For this report, 10 crystals of space group C2/m were studied. Their mean nearest-neighbour distance and formation energy, as calculated with r2SCAN in the unnamed plane-wave code, are shown in the table.

| crystal | mean nearest-neighbour distance (Å) | formation energy (eV/atom) |
|---|---|---|
| Sn3Se2S | 2.95 | -0.404 |
| CsLuAg8Sb4 | 2.88 | -0.143 |
| BaSr2Ca15 | 3.96 | 0.016 |
| LuCN | 1.68 | -0.740 |
| Zr3CN2 | 2.30 | -1.699 |
| Ba2YTaO6 | 2.18 | -3.481 |
| Ca3Nb2O8 | 1.94 | -3.123 |
| NbAs2 | 2.61 | -0.618 |
| Ce3SnO8 | 2.26 | -3.123 |
| MoAs2 | 2.54 | -0.277 |

Among these crystals, the mean nearest-neighbour distance is largest for BaSr2Ca15 (3.96 Å) and smallest for LuCN (1.68 Å). On the whole, the mean nearest-neighbour distance tends to be larger where the formation energy is higher. LuCN departs from this tendency: its formation energy is higher than that of Ce3SnO8 (-0.740 eV/atom against -3.123 eV/atom), yet its mean nearest-neighbour distance is smaller (1.68 Å against 2.26 Å).